Table of longitudinal speed of sound, minimum direct gap and volume per atom for crystals that contain magnesium

The table lists the longitudinal speed of sound, minimum direct gap and volume per atom of 9 crystals that contain magnesium, calculated with r2SCAN+D3(BJ) in VASP.

```
crystal	structure	longitudinal speed of sound (km/s)	minimum direct gap (eV)	volume per atom (Å³)
MgO	rock salt	10.006	5.89	9.09
Mg2SeS	P-4m2	5.488	3.53	23.94
Mg4Te3Se	Pmm2	4.053	2.70	31.11
Mg3P2	P-3m1	6.974	2.65	18.94
Mg2Si	antifluorite	8.056	2.49	20.72
Mg3Sb2	P-3m1	4.332	1.75	25.60
MgSiAs2	I-42d	5.532	1.48	22.99
MgGeAs2	I-42d	4.924	1.31	24.26
MgSnAs2	I-42d	4.479	1.06	27.17
```

Extremes of longitudinal speed of sound: maximum 10.006 km/s (MgO), minimum 4.053 km/s (Mg4Te3Se). Crystals with a higher longitudinal speed of sound tend to have a smaller volume per atom. Counter to this, Mg2Si combines a higher longitudinal speed of sound than Mg3P2 (8.056 km/s against 6.974 km/s) with a larger volume per atom (20.72 Å³ against 18.94 Å³). Replacing one element by the next heavier member of its group lowers the longitudinal speed of sound each time (MgSiAs2 5.532 km/s, MgGeAs2 4.924 km/s, MgSnAs2 4.479 km/s).